Below are calculated substitution energy and distance to the site's neighbours for 12 point defects in crystals that contain titanium. Method: PBE, program: Quantum ESPRESSO.

\begin{tabular}{lrrrr}
\hline
crystal & crystal structure & defect & substitution energy (eV) & mean distance to neighbours (Å) \\
\hline
TiFeO3 & R3c & Ni-doped, cell of 40 atoms & 0.60 & 2.079 \\
Sr3Ti2O7 & I4/mmm & La-doped, cell of 24 atoms & -0.59 & 2.756 \\
KNaTiF6 & F-43m & Cs-doped, cell of 36 atoms & 0.09 & 3.097 \\
Zr2HfTiN4 & R3m & O-doped, cell of 32 atoms & -1.46 & 2.319 \\
HfTiNi2O6 & R3 & Cr-doped, cell of 40 atoms & -2.09 & 2.025 \\
SrTiO3 & cubic perovskite & In-doped, cell of 40 atoms & 7.16 & 2.096 \\
Ti & hcp & Sc-doped, cell of 36 atoms & 0.22 & 2.959 \\
TiO2 & I4\_1/amd & F-doped, +2.4\% biaxial strain in the (001) plane, cell of 30 atoms & -0.59 & 2.154 \\
TiN & rock salt & O-doped, cell of 32 atoms & -1.69 & 2.226 \\
TiTa2NiO8 & Imm2 & W-doped, cell of 36 atoms & 2.72 & 1.950 \\
TiC & rock salt & Ta-doped, cell of 32 atoms & -0.05 & 2.186 \\
TiNb3Al2C2 & P3m1 & B-doped, cell of 32 atoms & 0.83 & 2.194 \\
\hline
\end{tabular}

Distance to the site's neighbours and substitution energy don't follow each other in any obvious way here. The distance to the site's neighbours hardly differs between Ni-doped TiFeO3 (2.079 Å) and In-doped SrTiO3 (2.096 Å), yet the substitution energy does: 0.60 eV against 7.16 eV.